## Density and mean nearest-neighbour distance for a set of crystals of space group Imm2

We calculated the density and mean nearest-neighbour distance of 11 crystals of space group Imm2 with PBE. The calculations used the unnamed code. The table gives the results.

<table>
<tr><th>crystal</th><th>density (g/cm³)</th><th>mean nearest-neighbour distance (Å)</th></tr>
<tr><td>HfNbSnO6</td><td>8.123</td><td>2.1672</td></tr>
<tr><td>Si4Ge4PbC</td><td>4.873</td><td>2.3342</td></tr>
<tr><td>Hf2N2O</td><td>6.503</td><td>1.9893</td></tr>
<tr><td>SiGe5Pb4</td><td>6.557</td><td>2.6533</td></tr>
<tr><td>SiGe5</td><td>4.669</td><td>2.4484</td></tr>
<tr><td>In3Sb2As</td><td>5.379</td><td>2.7486</td></tr>
<tr><td>Si4Ge4SnC</td><td>4.294</td><td>2.3265</td></tr>
<tr><td>Al8Ni2CuAgPt4</td><td>9.433</td><td>2.5838</td></tr>
<tr><td>VNiAg</td><td>8.712</td><td>2.5833</td></tr>
<tr><td>K2TaNbO6</td><td>5.618</td><td>2.0981</td></tr>
<tr><td>In2S3</td><td>3.866</td><td>2.4649</td></tr>
</table>

Here, knowing the mean nearest-neighbour distance says little about the density. The highest density in the table belongs to Al8Ni2CuAgPt4 (9.433 g/cm³). The lowest density belongs to In2S3 (3.866 g/cm³).